Calculated band gap, electron affinity and ionisation energy of films that contain aluminium

The table below lists the band gap, electron affinity and ionisation energy of 8 films that contain aluminium, calculated with LAK in VASP. The crystal structures had been relaxed with PBE before these calculations.

| crystal | crystal structure | film | band gap (eV) | electron affinity (eV) | ionisation energy (eV) |
|---|---|---|---|---|---|
| Al2SbP(11-20) | R3m | 16.6 Å | 0.912 | 4.0 | 4.914 |
| AlB2N3(100) | Imm2 | 8.2 Å | 2.957 | 3.0 | 5.908 |
| Al2InP3(010) | – | 12 Å, P at the surface | 1.720 | 4.2 | 5.952 |
| TaAlO4(110) | C2/m | 7.2 Å | 4.581 | 3.0 | 7.580 |
| Al2BiAs(11-20) | P3m1 | 10.7 Å | 1.085 | 3.6 | 4.642 |
| AlGaIn2As4(010) | Cm | 8.4 Å | 1.585 | 3.8 | 5.351 |
| LiAlO2(001) | P4_12_12 | 4.7 Å | 4.002 | 2.4 | 6.420 |
| Al2AsP(11-20) | P3m1 | 7.9 Å | 2.380 | 3.6 | 5.997 |

The largest band gap in the table belongs to TaAlO4(110) (4.581 eV), the smallest to Al2SbP(11-20) (0.912 eV). As a general tendency, a higher ionisation energy goes with a larger band gap in this table. Compare Al2SbP(11-20) with Al2BiAs(11-20). The ionisation energy of Al2SbP(11-20) is higher (4.914 eV against 4.642 eV), yet its band gap (0.912 eV) is smaller than that of Al2BiAs(11-20) (1.085 eV).